# Table: mean nearest-neighbour distance and formation energy of crystals that contain gallium

The table below gives the mean nearest-neighbour distance and formation energy of 10 crystals that contain gallium, all calculated with PBE in GPAW 26.7.0.

| crystal | structure | mean nearest-neighbour distance (Å) | formation energy (eV/atom) |
|---|---|---|---|
| Ga2In3 | C2/m | 3.1036 | 0.0285 |
| AlGa5In2 | Fmmm | 2.9639 | 0.0413 |
| Ga2TeS2 | I4/mmm | 2.6985 | -0.0365 |
| LiHfGa | P-6m2 | 2.6858 | -0.2070 |
| GaCu3 | P6_3/mmc | 2.6132 | -0.1035 |
| GaCuBiI | P6_3mc | 2.6063 | 0.1688 |
| GaTlAsP | Pmm2 | 2.5122 | -0.0869 |
| GaAuTeS | R3m | 2.4446 | -0.2349 |
| AlGa2AsP2 | I-4m2 | 2.4155 | -0.4572 |
| Ga3AlN4 | P3m1 | 1.9568 | -0.6285 |

There is a general tendency for the mean nearest-neighbour distance to be larger where the formation energy is higher. GaCuBiI goes against this: its formation energy is higher than that of Ga2TeS2 (0.1688 eV/atom against -0.0365 eV/atom), yet its mean nearest-neighbour distance is smaller (2.6063 Å against 2.6985 Å).

There's a further case with GaTlAsP and LiHfGa. Of the two, GaTlAsP has the higher formation energy, -0.0869 eV/atom compared with -0.2070 eV/atom, but its mean nearest-neighbour distance of 2.5122 Å is smaller than the 2.6858 Å of LiHfGa. Averaged over the 3 crystals that contain aluminium, the formation energy is -0.3481 eV/atom. For the others it is -0.0674 eV/atom. These results don't show whether each crystal can be made, and a few of them have only ever existed on paper.